### Calculated Drude plasma energy, elastic constant C12 and volume per atom for crystals that contain lanthanum

For 9 crystals that contain lanthanum, we calculated the Drude plasma energy, elastic constant C12 and volume per atom with PBE, using VASP. The results are collected in the following table.

```
crystal    structure  Drude plasma energy (eV)  C12 (GPa)  volume per atom (Å³)
LaPd3     Cu3Au type                      4.45         81                 18.92
LaSnPb2       P4/mmm                      6.27         40                 29.91
LaPb3     Cu3Au type                      6.35         38                 30.80
LaAl3Ni         I4mm                      4.29         37                 19.43
LaZn       CsCl type                      4.68         36                 26.65
LaTl3     Cu3Au type                      5.39         34                 29.45
La3Sn     Cu3Au type                      4.04         32                 32.10
LaAl2Pb2       P-3m1                      4.09         32                 29.01
La3PbC         Pm-3m                      2.78         28                 28.81
```

LaPd3 has the highest elastic constant C12 of all entries (81 GPa), while La3PbC has the lowest (28 GPa). In most cases, the crystal with the higher elastic constant C12 also has the higher Drude plasma energy. An exception: LaPd3 has an elastic constant C12 of 81 GPa and LaPb3 one of 38 GPa, so the elastic constant C12 of LaPd3 is higher. Even so, the Drude plasma energy of LaPd3 (4.45 eV) is lower than that of LaPb3 (6.35 eV). The tendency also breaks down for LaAl3Ni and LaTl3. Although LaAl3Ni has a higher elastic constant C12 than LaTl3, 37 GPa versus 34 GPa, its Drude plasma energy of 4.29 eV is lower than the 5.39 eV of LaTl3.